**A table of density, formation energy, lattice parameter a and density of states near the Fermi level for crystals of the Cu3Au type**

We begin with a table of 19 crystals of the Cu3Au type and their density, formation energy, lattice parameter a and density of states near the Fermi level. The values come from calculations with PBEsol, carried out in the unnamed plane-wave code.

```json
[
  {"crystal": "PdIr3", "density (g/cm³)": 20.0, "formation energy (eV/atom)": 0.1812, "a (Å)": 3.840, "DOS within 0.2 eV of the Fermi level (states/eV per atom)": 1.6},
  {"crystal": "CoAg3", "density (g/cm³)": 10.4, "formation energy (eV/atom)": 0.3891, "a (Å)": 3.939, "DOS within 0.2 eV of the Fermi level (states/eV per atom)": 1.5},
  {"crystal": "Nb3Ni", "density (g/cm³)": 8.8, "formation energy (eV/atom)": 0.0951, "a (Å)": 3.988, "DOS within 0.2 eV of the Fermi level (states/eV per atom)": 1.4},
  {"crystal": "W3Mo", "density (g/cm³)": 16.9, "formation energy (eV/atom)": 0.4806, "a (Å)": 3.989, "DOS within 0.2 eV of the Fermi level (states/eV per atom)": 1.2},
  {"crystal": "PtRu3", "density (g/cm³)": 15.1, "formation energy (eV/atom)": 0.0552, "a (Å)": 3.799, "DOS within 0.2 eV of the Fermi level (states/eV per atom)": 1.0},
  {"crystal": "Fe3Ag", "density (g/cm³)": 9.1, "formation energy (eV/atom)": 0.3628, "a (Å)": 3.694, "DOS within 0.2 eV of the Fermi level (states/eV per atom)": 1.0},
  {"crystal": "Fe3Au", "density (g/cm³)": 11.9, "formation energy (eV/atom)": 0.1523, "a (Å)": 3.703, "DOS within 0.2 eV of the Fermi level (states/eV per atom)": 0.9},
  {"crystal": "AgPt3", "density (g/cm³)": 18.8, "formation energy (eV/atom)": 0.0316, "a (Å)": 3.940, "DOS within 0.2 eV of the Fermi level (states/eV per atom)": 0.9},
  {"crystal": "InPd3", "density (g/cm³)": 11.5, "formation energy (eV/atom)": -0.4428, "a (Å)": 3.970, "DOS within 0.2 eV of the Fermi level (states/eV per atom)": 0.8},
  {"crystal": "AlMo3", "density (g/cm³)": 8.6, "formation energy (eV/atom)": 0.0778, "a (Å)": 3.928, "DOS within 0.2 eV of the Fermi level (states/eV per atom)": 0.8},
  {"crystal": "HfIr3", "density (g/cm³)": 20.8, "formation energy (eV/atom)": -0.7720, "a (Å)": 3.923, "DOS within 0.2 eV of the Fermi level (states/eV per atom)": 0.7},
  {"crystal": "Ni3Ge", "density (g/cm³)": 9.4, "formation energy (eV/atom)": -0.3424, "a (Å)": 3.525, "DOS within 0.2 eV of the Fermi level (states/eV per atom)": 0.6},
  {"crystal": "VRh3", "density (g/cm³)": 11.3, "formation energy (eV/atom)": -0.3971, "a (Å)": 3.755, "DOS within 0.2 eV of the Fermi level (states/eV per atom)": 0.6},
  {"crystal": "NbRh3", "density (g/cm³)": 11.7, "formation energy (eV/atom)": -0.5484, "a (Å)": 3.845, "DOS within 0.2 eV of the Fermi level (states/eV per atom)": 0.6},
  {"crystal": "TaRh3", "density (g/cm³)": 14.3, "formation energy (eV/atom)": -0.6226, "a (Å)": 3.846, "DOS within 0.2 eV of the Fermi level (states/eV per atom)": 0.5},
  {"crystal": "NaPb3", "density (g/cm³)": 9.4, "formation energy (eV/atom)": -0.1331, "a (Å)": 4.851, "DOS within 0.2 eV of the Fermi level (states/eV per atom)": 0.5},
  {"crystal": "NbIr3", "density (g/cm³)": 19.0, "formation energy (eV/atom)": -0.6200, "a (Å)": 3.881, "DOS within 0.2 eV of the Fermi level (states/eV per atom)": 0.4},
  {"crystal": "Cd3Cu", "density (g/cm³)": 9.4, "formation energy (eV/atom)": 0.0906, "a (Å)": 4.144, "DOS within 0.2 eV of the Fermi level (states/eV per atom)": 0.3},
  {"crystal": "LaPd3", "density (g/cm³)": 10.6, "formation energy (eV/atom)": -0.7853, "a (Å)": 4.151, "DOS within 0.2 eV of the Fermi level (states/eV per atom)": 0.2}
]
```

The formation energy of W3Mo, 0.4806 eV/atom, is the highest in the table, while that of LaPd3, −0.7853 eV/atom, is the lowest. If we compare the density of states near the Fermi level with the formation energy, we see a general tendency for a higher density of states near the Fermi level to come with a higher formation energy.

We should not read too much into this tendency. For InPd3 the density of states near the Fermi level is 0.8 states/eV per atom and for Cd3Cu it is 0.3 states/eV per atom, so InPd3 has the higher density of states near the Fermi level. Its formation energy, however, is lower, at −0.4428 eV/atom against 0.0906 eV/atom. The series VRh3 −0.3971 eV/atom, NbRh3 −0.5484 eV/atom, TaRh3 −0.6226 eV/atom differs in a single element, taken further down the same group each time. Along it the formation energy drops at every step. The mean formation energy is 0.2612 eV/atom for the 3 crystals that contain silver, and −0.2207 eV/atom for those that do not.